### Results for crystals of two elements: density, shear modulus and elastic constant C33

For 17 crystals of two elements, the density, shear modulus and elastic constant C33 were calculated with LDA using SIESTA, and the results are collected in the table below. Note on the mean atomic mass: it follows from the composition and is not an output of the calculations.

```
crystal  structure  density (g/cm³)  shear modulus (GPa)  mean atomic mass (u)  C33 (GPa)
SiC           R-3m            3.076                  166                 20.05        514
Na3P      P6_3/mmc            1.889                   18                 24.99         71
TiO2      I4_1/amd            4.000                   50                 26.62        171
MgCl2    CdI2 type            2.514                   15                 31.74         32
Si7Pb        I-42m            3.850                   51                 50.47        131
MgBr2    CdI2 type            4.046                   14                 61.37         31
Mg3Sb2       P-3m1            4.133                   21                 63.29         84
CdO       wurtzite            6.793                   15                 64.20         95
SnC           R-3m            6.660                   54                 65.36        273
Zn3Pd        P-6m2            9.398                   54                 75.64        249
Sc3Hf        P-6m2            5.960                   40                 78.34        128
WS2      CdI2 type            8.209                   46                 82.65         59
CoSn        P6/mmm            9.146                   84                 88.82        314
MgI2          R-3m            4.756                   12                 92.70         30
MgI2     CdI2 type            4.722                   12                 92.70         25
Ge3Pb        P-4m2            6.591                   29                106.27         83
WTe2           R3m            9.992                   37                146.35         60
```

The shear modulus decreases at each step along MgCl2 15 GPa, MgBr2 14 GPa, MgI2 (CdI2 type) 12 GPa, in which a single element is replaced by the next one down its group. Sorting the table by shear modulus shows the elastic constant C33 generally increasing as well, with some exceptions.

WS2 and CdO go against this tendency. WS2 has the higher shear modulus (46 GPa against 15 GPa), yet its elastic constant C33 is lower (59 GPa against 95 GPa). Averaged over the 5 crystals that contain magnesium, the shear modulus is 15 GPa. The remaining crystals average 54 GPa.